# Table of density, degree of spin polarisation near the Fermi level and density of states near the Fermi level for crystals of space group Imma

Here you will find 8 crystals of space group Imma, each with its density, degree of spin polarisation near the Fermi level and density of states near the Fermi level as calculated in the unnamed plane-wave code at the PBEsol level.

| crystal | density (g/cm³) | degree of spin polarisation (%) | DOS within 0.2 eV of the Fermi level (states/eV per atom) |
|---|---|---|---|
| CoIrW | 17.935 | 32.0 | 1.26 |
| CoIrMo | 14.314 | 32.5 | 1.31 |
| LuMnCo | 11.295 | 4.5 | 0.96 |
| FeCo | 8.714 | 57.3 | 0.69 |
| YMnCo | 7.391 | 9.2 | 1.04 |
| SrRuS3 | 4.797 | 19.9 | 0.87 |
| VSe2 | 3.457 | 93.7 | 0.39 |
| VS2 | 2.249 | 67.8 | 0.39 |

As a rule, the density and the density of states near the Fermi level go up together here, though not in every case. CoIrW does not fit this tendency. Its density is higher than that of CoIrMo (17.935 g/cm³ against 14.314 g/cm³), yet its density of states near the Fermi level is lower (1.26 states/eV per atom against 1.31 states/eV per atom). The density ranges from 2.249 g/cm³ for VS2 up to 17.935 g/cm³ for CoIrW.